Calculated density, band gap, formation energy and volume per atom are given here for 7 crystals of space group P3m1. The method is PBE, and the program is GPAW. Band gaps calculated with PBE are usually smaller than measured ones.

| crystal | density (g/cm³) | band gap (eV) | formation energy (eV/atom) | volume per atom (Å³) |
|---|---|---|---|---|
| Cu7Ag2Sn2Bi | 9.346 | 0.00 | 0.12 | 16.4 |
| ZrHfVO6 | 7.399 | 0.00 | -2.88 | 10.4 |
| InAuTe2 | 6.764 | 0.00 | -0.21 | 34.8 |
| BeCd2Te2Se | 5.391 | 0.55 | -0.45 | 29.2 |
| Zn2Cd3HgS6 | 4.942 | 0.76 | -0.61 | 24.1 |
| Na2AuBr2Cl | 4.744 | 1.24 | -1.07 | 25.6 |
| BaSrCaMgSi2O8 | 4.240 | 4.75 | -2.92 | 13.2 |

Where the density is higher, the band gap is usually smaller.